**A table of mean nearest-neighbour distance and effective hole mass for crystals of three elements**

The table we put together listed the mean nearest-neighbour distance and effective hole mass of 6 crystals of three elements, all calculated with HSE06 in the unnamed plane-wave code.

```
crystal               mean nearest-neighbour distance (Å)  hole mass (mₑ)
Zn2HgS3 (I2_12_12_1)                               2.4199           0.393
CaCu2Te2 (P-3m1)                                   2.7639           0.264
LaTaO4 (Pbca)                                      2.0355           0.939
LuTaO4 (Cmc2_1)                                    1.9887           1.873
CaCu2Se2 (P-3m1)                                   2.5931           0.331
Al2AsP (P2_1/m)                                    2.3635           0.212
```

Looking down the mean nearest-neighbour distance column, CaCu2Te2 came out on top with 2.7639 Å, while LuTaO4 was at the other end with 1.9887 Å. When we lined up mean nearest-neighbour distance against effective hole mass, the crystals with a larger mean nearest-neighbour distance mostly had a smaller effective hole mass, though not in every case. One exception was CaCu2Se2 against Al2AsP. CaCu2Se2 had the larger mean nearest-neighbour distance (2.5931 Å against 2.3635 Å), yet its effective hole mass was larger, 0.331 mₑ against 0.212 mₑ.